The following table gives the band gap and effective electron mass of 7 crystals that contain bismuth. The values are results of r2SCAN+rVV10 calculations carried out in VASP. No relaxation was performed at this stage. The structures had already been relaxed with rVV10. Only the mean atomic mass is not a computed value. It is given by the formula of each crystal.

```
crystal            band gap (eV)  electron mass (mₑ)  mean atomic mass (u)
NbSn2BiO6 (Pmm2)            1.87               0.619                  63.5
TaPb2BiO6 (Pmm2)            1.56               0.548                  90.0
GeBiSb3S7 (P3m1)            0.60               0.225                  72.6
GeBi2Te2S2 (R3m)            0.96               0.224                 115.7
GeBi3SbSe7 (P3m1)           0.42               0.152                 114.5
GeBiSb3Te7 (P3m1)           0.36               0.131                 128.3
GeBiSbTe4 (R-3m)            0.49               0.113                 130.5
```

The largest effective electron mass belongs to NbSn2BiO6 (0.619 mₑ) and the smallest to GeBiSbTe4 (0.113 mₑ). Sorting the table by mean atomic mass shows the effective electron mass decreasing for the most part. The tendency fails for TaPb2BiO6 relative to GeBiSb3S7: the mean atomic mass is higher for TaPb2BiO6 (90.0 u, as against 72.6 u), whereas the effective electron mass is larger (0.548 mₑ, as against 0.225 mₑ). For the 4 crystals that contain antimony, the mean effective electron mass comes to 0.155 mₑ. The remaining crystals average 0.464 mₑ.